**Computed density and formation energy in crystals of four elements**

The following 9 crystals of four elements are listed with their density and formation energy, as calculated with r2SCAN in the unnamed program.

| crystal | structure | density (g/cm³) | formation energy (eV/atom) |
|---|---|---|---|
| Al5As2PN2 | R3m | 3.4 | -0.6305 |
| TiAlCN | P3m1 | 3.8 | -0.9714 |
| Si6GeSnC4 | Cm | 4.1 | 0.2565 |
| Y2ScAlO6 | P4/mmm | 5.1 | -3.4134 |
| ZrVSiN | R3m | 5.7 | -0.8501 |
| AlIn4Sb3N2 | R3m | 5.7 | 0.1591 |
| Zn5HgTe5S | P3m1 | 5.9 | -0.5085 |
| LaYAl2O6 | I-42m | 6.0 | -3.6024 |
| TaAlCoRh | P4mm | 11.4 | -0.5666 |

There is no obvious connection here between the density and the formation energy. Among these crystals, the density is highest for TaAlCoRh and lowest for Al5As2PN2, at 11.4 g/cm³ and 3.4 g/cm³ respectively. Zn5HgTe5S and LaYAl2O6 have nearly the same density (5.9 g/cm³ and 6.0 g/cm³) but clearly different values of the formation energy: -0.5085 eV/atom and -3.6024 eV/atom.